Calculated density of states near the Fermi level and work function for films with (101) faces

The table lists 10 films with (101) faces with their density of states near the Fermi level and work function. I calculated all values with PBEsol in VASP 6.6.1. Before these calculations, all structures were relaxed with PBE.

```
crystal       crystal structure    film  DOS within 0.2 eV of the Fermi level (states/eV per atom)  work function (eV)
Zr2Ni(101)               I4/mcm  10.2 Å                                                        1.2               3.610
CsMn2P2(101)             I4/mmm  11.1 Å                                                        0.6               3.762
RhPb2(101)               I4/mcm   4.5 Å                                                        0.8               4.135
TiCu(101)                P4/nmm  13.8 Å                                                        0.8               4.369
Al2Cu(101)               I4/mcm   9.5 Å                                                        0.4               4.581
MoGe2(101)               I4/mmm  15.5 Å                                                        0.5               4.857
WSi2(101)                I4/mmm   9.0 Å                                                        0.5               5.078
NiRu(101)                P4/mmm   6.4 Å                                                        1.6               5.150
PtW(101)                 P4/mmm  11.4 Å                                                        1.0               5.324
CuO(101)               P4_2/mmc   5.1 Å                                                        0.7               5.707
```

I find no clear link between the work function and the density of states near the Fermi level for these crystals.